Results for tantalum vacancies in crystals that contain carbon: outward shift of the neighbours, defect formation energy, maximum shift of a host atom and density of states near the Fermi level

The following table covers 9 tantalum vacancies in crystals that contain carbon. It shows their calculated outward shift of the neighbours, defect formation energy, maximum shift of a host atom and density of states near the Fermi level, obtained with r2SCAN in VASP 6.6.1.

| crystal | crystal structure | defect | mean outward shift of neighbours (Å) | defect formation energy (eV) | max. shift of a host atom (Å) | DOS within 0.4 eV of the Fermi level (states/eV per atom) |
|---|---|---|---|---|---|---|
| Ta8C5 | R-3m | Ta vacancy (4-fold site), cell of 25 atoms | -0.001 | 4.1 | 0.09 | 0.411 |
| Ta2VC3 | I4/mmm | Ta vacancy, cell of 29 atoms | 0.039 | 4.5 | 0.17 | 0.358 |
| TiTa2NbC4 | R3m | Ta vacancy (site 2 of 2), cell of 31 atoms | 0.047 | 4.2 | 0.10 | 0.253 |
| TiTaNbC3 | I4mm | Ta vacancy, cell of 29 atoms | 0.066 | 5.4 | 0.12 | 0.243 |
| TaC | P6_3mc | Ta vacancy (site 1 of 2), cell of 31 atoms | 0.100 | 4.1 | 0.11 | 0.347 |
| TaNb2CN2 | P3m1 | Ta vacancy, cell of 23 atoms | 0.114 | 4.1 | 0.13 | 0.310 |
| ZrTaC2 | R-3m | Ta vacancy, cell of 27 atoms | 0.121 | 6.4 | 0.13 | 0.219 |
| TaWC2 | Pmm2 | Ta vacancy, cell of 31 atoms | 0.148 | 5.0 | 0.17 | 0.417 |
| TaNbC2 | P-6 | Ta vacancy (site 2 of 3), cell of 35 atoms | 0.419 | 6.6 | 1.04 | 0.297 |

For most crystals here, the outward shift of the neighbours and the maximum shift of a host atom change in the same direction. A larger outward shift of the neighbours usually comes with a larger maximum shift of a host atom. The tendency does not hold everywhere. Take the Ta vacancy in TaC and the Ta vacancy in Ta2VC3. The outward shift of the neighbours of the Ta vacancy in TaC is 0.100 Å and that of the Ta vacancy in Ta2VC3 is 0.039 Å, so the Ta vacancy in TaC has the larger outward shift of the neighbours. Even so, the maximum shift of a host atom of the Ta vacancy in TaC is smaller than that of the Ta vacancy in Ta2VC3, 0.11 Å compared with 0.17 Å. The largest outward shift of the neighbours in this set belongs to the Ta vacancy in TaNbC2, and the smallest outward shift of the neighbours belongs to the Ta vacancy in Ta8C5. Their values are 0.419 Å and -0.001 Å.